Crystals of space group Imm2: Young's modulus, Debye temperature and mean nearest-neighbour distance

19 crystals of space group Imm2 with their Young's modulus, Debye temperature and mean nearest-neighbour distance, calculated with EAM in LAMMPS.

```
crystal,Young's modulus (GPa),elastic Debye temperature (K),mean nearest-neighbour distance (Å)
TiAu7Pt,74.6,161,2.856
TiAu3Pt5,96.5,181,2.791
TiAg3,90.0,250,2.869
FeNi2Pt2,132.2,258,2.481
CoCuAg,87.6,259,2.611
Ni2PdPt2,143.2,261,2.550
FeCoPt,129.8,266,2.537
CoNi2Pt2,150.4,276,2.487
Ni3Au,122.9,276,2.561
CoPdPt,194.4,309,2.637
FeCoPd,137.6,328,2.575
Fe2CoNi,119.6,341,2.512
Co3Pd,152.9,352,2.536
AlW2Mo,243.3,356,2.719
TiTaMo2,220.7,369,2.766
Fe2CoNi2,141.4,372,2.499
AlWMo2,223.4,378,2.725
CoNiCu2,163.7,394,2.515
CoNiCu,186.5,420,2.506
```

Where Young's modulus is higher, Debye temperature is mostly higher as well. For Ni2PdPt2 the Young's modulus is higher than for Fe2CoNi (143.2 GPa, 119.6 GPa), but the Debye temperature is lower (261 K, 341 K). The tendency also fails for CoPdPt and Fe2CoNi2: with a higher Young's modulus than Fe2CoNi2 (194.4 GPa against 141.4 GPa), CoPdPt still has a lower Debye temperature (309 K against 372 K).